Formation energy and volume per atom were calculated for 9 crystals that contain gallium with PBE+D3(BJ) in CP2K 2026.2 and are collected below. The mean atomic mass column comes from the formula, not from the calculations.

| crystal | structure | formation energy (eV/atom) | mean atomic mass (u) | volume per atom (Å³) |
|---|---|---|---|---|
| GaB5PN5 | Cm | -0.898 | 19 | 12.00 |
| AlGa3P4 | R3m | -0.495 | 45 | 20.34 |
| Ga5As3P2 | Imm2 | -0.361 | 64 | 21.96 |
| AlGa2As3 | P6_3mc | -0.340 | 65 | 23.02 |
| Ga4TeSeS2 | P3m1 | -0.583 | 69 | 24.38 |
| GaBiTeSe2 | R3m | -0.360 | 113 | 26.87 |
| Ga2In4SbAs5 | C2 | -0.167 | 91 | 27.82 |
| GaIn3TeSe3 | P3m1 | -0.398 | 97 | 29.90 |
| GaAgTe2 | Aem2 | -0.163 | 108 | 30.79 |

GaAgTe2 has the highest formation energy in the table, -0.163 eV/atom. GaB5PN5 has the lowest, -0.898 eV/atom. Where the volume per atom is larger, the formation energy is mostly higher too. Exception: GaIn3TeSe3 has the larger volume per atom (29.90 Å³ vs 23.02 Å³ for AlGa2As3), but its formation energy is lower (-0.398 eV/atom vs -0.340 eV/atom).